### Films with (110) faces: mean nearest-neighbour distance, minimum direct gap and electron affinity

The table below covers 10 films with (110) faces and gives the mean nearest-neighbour distance, minimum direct gap and electron affinity of each. r2SCAN calculations in VASP supply every value.

```
crystal,crystal structure,film,mean nearest-neighbour distance (Å),minimum direct gap (eV),electron affinity (eV)
CaC2(110),I4/mmm,13.5 Å,1.70,2.017,3.4
TiO2(110),P4_2/mnm,6.5 Å,1.85,2.800,5.0
ZnO(110),zinc blende,8.1 Å,1.92,1.607,4.5
BAs(110),zinc blende,8.4 Å,2.04,1.590,4.7
Ba2CaMoO6(110),Fm-3m,11.8 Å,2.12,2.510,2.7
Ba2YTaO6(110),Fm-3m,11.9 Å,2.16,2.849,2.5
HfSnS4(110),Imma,7.8 Å,2.44,1.235,5.2
LiGaSe2(110),I-42d,4.2 Å,2.47,3.120,3.4
HgS(110),zinc blende,4.2 Å,2.47,1.468,4.3
Cs2PtBr6(110),Fm-3m,15.0 Å,2.77,1.559,5.1
```

At 5.2 eV, the electron affinity of HfSnS4(110) is the largest in the table. Ba2YTaO6(110) sits at the other end with 2.5 eV. The data show a tendency for the minimum direct gap to fall as the electron affinity rises, so crystals with a larger electron affinity mostly show a smaller minimum direct gap. TiO2(110) breaks the pattern relative to HgS(110). Its electron affinity is larger (5.0 eV against 4.3 eV), while its minimum direct gap is larger (2.800 eV against 1.468 eV). TiO2(110) and Cs2PtBr6(110) match closely in electron affinity (5.0 eV against 5.1 eV) and still differ clearly in minimum direct gap (2.800 eV against 1.559 eV).